## Crystals that contain mercury compared by density and volume per atom

Calculations with LDA in VASP supplied the density and volume per atom shown for the 20 crystals that contain mercury in this table.

<table>
<tr><th>crystal</th><th>density (g/cm³)</th><th>volume per atom (Å³)</th></tr>
<tr><td>TiHgO3 (cubic perovskite)</td><td>8.76</td><td>11.24</td></tr>
<tr><td>HgPt3 (Cu3Au type)</td><td>20.66</td><td>15.79</td></tr>
<tr><td>LiHg (CsCl type)</td><td>10.47</td><td>16.46</td></tr>
<tr><td>TiHg (P4/mmm)</td><td>11.85</td><td>17.41</td></tr>
<tr><td>TiAgHg2 (P4/mmm)</td><td>12.79</td><td>18.07</td></tr>
<tr><td>Hg3Pt (Cu3Au type)</td><td>18.00</td><td>18.38</td></tr>
<tr><td>ZnHg3 (Cu3Au type)</td><td>13.79</td><td>20.09</td></tr>
<tr><td>Li2Hg (antifluorite)</td><td>5.91</td><td>20.09</td></tr>
<tr><td>NiHg4 (Im-3m)</td><td>13.66</td><td>20.93</td></tr>
<tr><td>Cu2HgSiSe4 (Pmn2_1)</td><td>6.50</td><td>21.46</td></tr>
<tr><td>NaHg2 (P6/mmm)</td><td>10.60</td><td>22.15</td></tr>
<tr><td>HgTe (rock salt)</td><td>10.31</td><td>26.44</td></tr>
<tr><td>Hg3Se2S (P3m1)</td><td>8.12</td><td>26.97</td></tr>
<tr><td>HgCdSe2 (P-4m2)</td><td>7.03</td><td>27.80</td></tr>
<tr><td>HgSe (zinc blende)</td><td>8.25</td><td>28.12</td></tr>
<tr><td>HgTe (P6_3/mmc)</td><td>8.34</td><td>32.67</td></tr>
<tr><td>BaHg (CsCl type)</td><td>8.40</td><td>33.38</td></tr>
<tr><td>BaHg (wurtzite)</td><td>6.47</td><td>43.39</td></tr>
<tr><td>Rb3Hg (Fm-3m)</td><td>3.98</td><td>47.66</td></tr>
<tr><td>Cs3Hg (Cu3Au type)</td><td>4.67</td><td>53.33</td></tr>
</table>

Of the crystals in the table, HgPt3 has the highest density, at 20.66 g/cm³, and Rb3Hg has the lowest, at 3.98 g/cm³. Crystals with a larger volume per atom tend to have a lower density, though the trend is not strict. Among the crystals that break the pattern are BaHg (CsCl type) and Li2Hg, where a larger volume per atom for BaHg (CsCl type) (33.38 Å³ against 20.09 Å³) goes with a higher density (8.40 g/cm³ against 5.91 g/cm³). Each atom of BaHg (CsCl type) takes up more room than in Li2Hg, yet BaHg (CsCl type) is denser. The explanation is the mean atomic mass, which is 168.96 u for BaHg (CsCl type) and only 71.49 u for Li2Hg. Another departure from the trend appears with ZnHg3 and TiHgO3. Although the volume per atom of ZnHg3 is larger (20.09 Å³ compared with 11.24 Å³ for TiHgO3), its density (13.79 g/cm³) is higher than that of TiHgO3 (8.76 g/cm³). The greater density of ZnHg3 follows from its atoms being heavier on average than those of TiHgO3, at 166.79 u against 59.29 u, which outweighs the extra room they occupy.

LDA generally yields volumes a little below the measured ones, and correspondingly densities a little above them.